Data brief: band gap and mean nearest-neighbour distance of crystals that contain lithium

For each of 15 crystals that contain lithium, the table gives the band gap and mean nearest-neighbour distance as calculated with SCAN in VASP.

| crystal | band gap (eV) | mean nearest-neighbour distance (Å) |
|---|---|---|
| LiI (NiAs type) | 5.104 | 3.00 |
| LiNbO3 (P4/mbm) | 2.102 | 2.07 |
| LiI (zinc blende) | 5.021 | 2.77 |
| Li2GdIn (Heusler) | 0.000 | 2.96 |
| Li2AlPb (P4/mmm) | 0.000 | 2.89 |
| Li3As (Cu3Au type) | 0.000 | 2.79 |
| KLiTe (P4/nmm) | 3.044 | 3.09 |
| CaLiMg2 (P4/mmm) | 0.000 | 3.13 |
| LiNbO3 (P4mm) | 2.236 | 1.94 |
| LiY3Se2S3 (P-62m) | 2.488 | 2.49 |
| LiI (wurtzite) | 5.032 | 2.77 |
| RbLi2Sb (Heusler) | 1.510 | 3.21 |
| LiInO2 (R-3m) | 2.937 | 2.19 |
| LiAl (Fd-3m) | 0.000 | 2.74 |
| Li6AsP (P-6m2) | 1.038 | 2.49 |

The mean nearest-neighbour distance of RbLi2Sb is the largest in the table, at 3.21 Å, and that of LiNbO3 (P4mm) the smallest, at 1.94 Å. Sorting by band gap does not bring the mean nearest-neighbour distance into any clear order.